## Density, isotopically pure lattice thermal conductivity at 300 K and volume per atom of crystals of space group P-4m2

This table gathers calculated density, isotopically pure lattice thermal conductivity at 300 K and volume per atom for 12 crystals of space group P-4m2. The calculations were done in UPET 0.3.1 with PET-OMat-S+D3(BJ). Note for the mean atomic mass: it comes from the formula alone, not from the calculations.

| crystal | density (g/cm³) | lattice thermal conductivity at 300 K, single isotopes (W/(m K)) | mean atomic mass (u) | volume per atom (Å³) |
|---|---|---|---|---|
| AlBN2 | 3.4 | 107.52 | 16.5 | 8.1 |
| AlBP2 | 2.7 | 100.79 | 24.9 | 15.6 |
| Al2SbP | 3.5 | 32.97 | 51.7 | 24.3 |
| Zn3CdS4 | 4.4 | 13.32 | 54.6 | 20.8 |
| BeCdSe2 | 5.3 | 10.60 | 69.8 | 22.1 |
| Zn3CdSe4 | 5.4 | 7.21 | 78.1 | 24.1 |
| AlGaIn2As4 | 5.1 | 15.69 | 78.3 | 25.6 |
| GaAlSb2 | 4.9 | 32.99 | 85.1 | 29.0 |
| MgZnTe2 | 4.7 | 10.28 | 86.2 | 30.6 |
| AlGaIn2Sb4 | 5.3 | 9.49 | 101.7 | 31.9 |
| Ga2BiAs | 6.4 | 8.42 | 105.8 | 27.4 |
| ZnCdTe2 | 5.7 | 5.57 | 108.2 | 31.3 |

AlGaIn2Sb4 has the largest volume per atom here, 31.9 Å³, while AlBN2 has the smallest volume per atom, 8.1 Å³. As a rule of thumb for this table, the volume per atom is larger in crystals whose mean atomic mass is higher. Not every pair fits. BeCdSe2 has a mean atomic mass of 69.8 u and Al2SbP one of 51.7 u, so the mean atomic mass of BeCdSe2 is higher, but the volume per atom of BeCdSe2 is smaller: 22.1 Å³, compared with 24.3 Å³ for Al2SbP. If we split the table, the 4 crystals that contain gallium come to a mean volume per atom of 28.5 Å³, compared with 22.1 Å³ for the others.